In this section we turn to 14 crystals of space group P4/mmm, whose volume per atom and density were calculated with PBE using VASP 6.6.1 and are set out in the table below. The mean atomic mass is listed alongside the calculated values, although it follows simply from the composition given by the formula.

| crystal | volume per atom (Å³) | mean atomic mass (u) | density (g/cm³) |
|---|---|---|---|
| LiBe3 | 9.1 | 8 | 1.54 |
| InO2 | 23.6 | 49 | 3.45 |
| Nb2GaP3 | 27.4 | 58 | 3.53 |
| In3GeO2 | 29.5 | 75 | 4.22 |
| ZnSeS | 22.5 | 59 | 4.34 |
| Ti | 18.3 | 48 | 4.35 |
| Ge3P4 | 18.4 | 49 | 4.41 |
| Y2TaN3 | 21.4 | 67 | 5.18 |
| Zn4SnN | 17.1 | 66 | 6.37 |
| Al4Ru3 | 15.1 | 59 | 6.45 |
| LuIn2BrO2 | 20.9 | 86 | 6.86 |
| Al4NiPd3 | 14.0 | 61 | 7.21 |
| Sm4TaI | 34.0 | 152 | 7.41 |
| Al5Ni3Pt2 | 13.2 | 70 | 8.84 |

Comparing the density with the mean atomic mass, one finds that the two mostly rise together, a higher density going with a higher mean atomic mass in most of the table. The tendency does not hold everywhere. Compared with In3GeO2, Al4Ru3 has the higher density (6.45 g/cm³ against 4.22 g/cm³) but a mean atomic mass that is lower, 59 u against 75 u. The lower density of In3GeO2 may seem surprising, given that its atoms are heavier than those of Al4Ru3. The explanation lies wholly in the volume per atom, which is 29.5 Å³ for In3GeO2 and only 15.1 Å³ for Al4Ru3, and density is the mean atomic mass divided by this volume. Another departure occurs between Ti and Nb2GaP3. Here Ti combines the higher density, 4.35 g/cm³ as against 3.53 g/cm³, with a mean atomic mass of 48 u that is lower than that of Nb2GaP3 (58 u). Density is the ratio of mean atomic mass to volume per atom, and in the comparison of Nb2GaP3 with Ti the denominator decides the matter. Each atom of Nb2GaP3 occupies 27.4 Å³, against 18.3 Å³ in Ti, which more than offsets the greater mass of the atoms of Nb2GaP3. Averaged over the 3 crystals that contain aluminium, the density comes to 7.50 g/cm³, compared with 4.70 g/cm³ for the remainder.